The band gap, mean nearest-neighbour distance and formation energy of 8 crystals that contain zinc were computed with r2SCAN. The unnamed code was used for all runs, and the table shows the results.

```
crystal            band gap (eV)  mean nearest-neighbour distance (Å)  formation energy (eV/atom)
MgZn7O8 (Amm2)              1.40                                1.967                      -1.777
MnZn6O8 (Fm-3m)             2.05                                2.022                      -1.642
Zn2GeO3 (P3m1)              0.19                                1.973                      -1.243
MgZnTe2 (I-42d)             2.42                                2.693                      -0.799
ThLaZn4 (Pmmm)              0.00                                2.810                      -0.329
ScZn2Ru (Heusler)           0.00                                2.697                      -0.278
SrMg2ZnIn (I4mm)            0.00                                2.903                      -0.271
Zn3P2 (Pn-3m)               0.00                                2.445                      -0.077
```

Crystals with a higher formation energy mostly have a larger mean nearest-neighbour distance as well. Zn3P2 and ThLaZn4 break the tendency. With -0.077 eV/atom, Zn3P2 has a higher formation energy than ThLaZn4, which has -0.329 eV/atom. Yet the mean nearest-neighbour distance of Zn3P2, 2.445 Å, is smaller than that of ThLaZn4, 2.810 Å. The mean nearest-neighbour distance is largest for SrMg2ZnIn (2.903 Å) and smallest for MgZn7O8 (1.967 Å).